### Calculated shear modulus and bulk modulus of crystals of two elements

We calculate the shear modulus and bulk modulus of 11 crystals of two elements with PET-OMat-S, using UPET, and collect the values in the table below.

<table>
<tr><th>crystal</th><th>structure</th><th>shear modulus (GPa)</th><th>bulk modulus (GPa)</th></tr>
<tr><td>Nb2Cu</td><td>P4/mmm</td><td>30</td><td>144.6</td></tr>
<tr><td>Co7Pt</td><td>Fmm2</td><td>93</td><td>165.6</td></tr>
<tr><td>SrSi2</td><td>P4_132</td><td>30</td><td>58.5</td></tr>
<tr><td>TaW7</td><td>P2/m</td><td>125</td><td>281.2</td></tr>
<tr><td>Co2Os</td><td>C2/c</td><td>134</td><td>245.4</td></tr>
<tr><td>Rh2B</td><td>Pnnm</td><td>63</td><td>224.4</td></tr>
<tr><td>CoPt</td><td>WC type</td><td>91</td><td>207.8</td></tr>
<tr><td>NaAs</td><td>P2_12_12_1</td><td>8</td><td>22.5</td></tr>
<tr><td>Ag2F</td><td>CdI2 type</td><td>19</td><td>79.5</td></tr>
<tr><td>Mn3Al</td><td>Fm-3m</td><td>83</td><td>128.8</td></tr>
<tr><td>NiCu</td><td>P4/mmm</td><td>68</td><td>177.8</td></tr>
</table>

The shear modulus and the bulk modulus largely go together: a higher shear modulus usually comes with a higher bulk modulus. The tendency does not hold for Co7Pt and Rh2B. With 93 GPa against 63 GPa, Co7Pt has the higher shear modulus, yet its bulk modulus is lower: 165.6 GPa against 224.4 GPa. The bulk modulus is highest for TaW7, at 281.2 GPa, and lowest for NaAs, at 22.5 GPa.